# Elastic constant C13 and band gap of crystals that contain tellurium

The elastic constant C13 and band gap of 19 crystals that contain tellurium were calculated with PBEsol. The program was GPAW 26.7.0. The results are in the table.

```
crystal      structure  C13 (GPa)  band gap (eV)
Hg2TeS            P3m1      34.66            0.0
Zn3Te2S          I-4m2      46.38            1.0
InTe            I4/mcm      20.86            0.0
LiY3Te2S3        P-62m      18.68            1.5
RhTe         NiAs type     105.60            0.0
Cd4TeSeS2         P3m1      38.63            0.0
Hg3Te2S          I-4m2      40.98            0.0
Hg6TeS5           P31m      41.44            0.0
GaCuHg2Te4         I-4      41.09            0.0
Hg2TeSe            R3m      32.20            0.0
HgCdTe2          P-4m2      36.42            0.0
In3AgAs2Te2      P-4m2      42.47            0.0
In3AuP2Te2       P-4m2      49.49            0.0
HgCdTe2         P4/mmm      34.11            0.0
In3CuP2Te2       P-4m2      47.39            0.0
Cd4TeSe2S        P-42m      45.84            0.4
AlAgHg2Te4       I-42m      39.71            0.2
In3AgP2Te2       P-4m2      46.20            0.0
Zn2HgTe2S         P3m1      34.54            0.0
```

The elastic constant C13 ranges from 18.68 GPa for LiY3Te2S3 to 105.60 GPa for RhTe. Sort the crystals by band gap. The elastic constant C13 then rises and falls without a clear trend.